# Electron affinity, band gap and ionisation energy for a set of films that contain copper

I calculated the electron affinity, band gap and ionisation energy of 11 films that contain copper with HSE06, using VASP 6.6.1, and collected the results in the table below. The geometries were relaxed with r2SCAN in a separate step before I ran these calculations.

```
crystal,crystal structure,film,electron affinity (eV),band gap (eV),ionisation energy (eV)
CuCl(110),zinc blende,7.5 Å,3.183,3.313,6.5
LaCuO2(11-20),R-3m,5.8 Å,1.319,2.977,4.3
CuI(110),zinc blende,12.6 Å,2.690,2.910,5.6
CuBr(110),zinc blende,6.1 Å,3.868,2.457,6.3
Rb2CuBr2Cl2(001),Cmce,10.7 Å,4.963,2.217,7.2
GaCuSe2(110),I-42d,7.9 Å,3.658,2.192,5.8
Cu2O(311),Pn-3m,5.1 Å,4.056,2.033,6.1
InCuSe2(110),I-42d,8.2 Å,4.102,1.586,5.7
In2CuAsSe2(100),I-4m2,4.2 Å,3.980,1.432,5.4
CuSiAsS(11-20),R3m,9.4 Å,4.711,1.008,5.7
Al2CuAsSe2(100),I-4m2,7.9 Å,4.151,0.831,5.0
```

As a rule, the band gap is smaller where the electron affinity is larger, though not in every case. Against this tendency, the band gap of Rb2CuBr2Cl2(001) (2.217 eV) is larger than that of In2CuAsSe2(100) (1.432 eV), although Rb2CuBr2Cl2(001) has a larger electron affinity (4.963 eV against 3.980 eV). The band gap is largest for CuCl(110), at 3.313 eV, and smallest for Al2CuAsSe2(100), at 0.831 eV.